Calculations with PBE in VASP gave electron affinity, band gap and ionisation energy for 10 films that contain gallium, as tabulated below. Crystal structures were relaxed beforehand with PBEsol.

```json
[
  {"crystal": "GaInO3(100)", "crystal structure": "C2/m", "film": "19.0 Å", "electron affinity (eV)": 4.8, "band gap (eV)": 1.8, "ionisation energy (eV)": 6.6},
  {"crystal": "GaInS3(11-20)", "crystal structure": "R3c", "film": "12.7 Å", "electron affinity (eV)": 5.1, "band gap (eV)": 1.5, "ionisation energy (eV)": 6.6},
  {"crystal": "AgGaS2(110)", "crystal structure": "I-42d", "film": "6.0 Å", "electron affinity (eV)": 4.2, "band gap (eV)": 1.8, "ionisation energy (eV)": 6.0},
  {"crystal": "Ga2Se3(010)", "crystal structure": "Cc", "film": "5.8 Å", "electron affinity (eV)": 4.1, "band gap (eV)": 1.4, "ionisation energy (eV)": 5.5},
  {"crystal": "GaP(110)", "crystal structure": "zinc blende", "film": "9.6 Å", "electron affinity (eV)": 4.4, "band gap (eV)": 0.9, "ionisation energy (eV)": 5.3},
  {"crystal": "Ga3InAs4(010)", "crystal structure": "Cm", "film": "10.2 Å", "electron affinity (eV)": 3.9, "band gap (eV)": 1.1, "ionisation energy (eV)": 5.0},
  {"crystal": "AlGa2SbAs2(100)", "crystal structure": "Pmn2_1", "film": "8.2 Å", "electron affinity (eV)": 4.0, "band gap (eV)": 0.9, "ionisation energy (eV)": 4.9},
  {"crystal": "Ga5Sb3As2(11-20)", "crystal structure": "R3m", "film": "8.4 Å", "electron affinity (eV)": 3.9, "band gap (eV)": 0.7, "ionisation energy (eV)": 4.7},
  {"crystal": "Al2Ga2InSb5(11-20)", "crystal structure": "R3m", "film": "8.8 Å", "electron affinity (eV)": 4.0, "band gap (eV)": 0.7, "ionisation energy (eV)": 4.6},
  {"crystal": "Ga3Sb2As(11-20)", "crystal structure": "P3m1", "film": "8.5 Å", "electron affinity (eV)": 3.9, "band gap (eV)": 0.7, "ionisation energy (eV)": 4.6}
]
```

Electron affinity and ionisation energy tend to rise together: where electron affinity is larger, ionisation energy is usually higher. Al2Ga2InSb5(11-20) and Ga3InAs4(010) do not fit this pattern. Electron affinity is larger for Al2Ga2InSb5(11-20) (4.0 eV against 3.9 eV), while its ionisation energy is lower (4.6 eV against 5.0 eV). The 4 crystals that contain arsenic have a mean electron affinity of 3.9 eV. The others average 4.4 eV.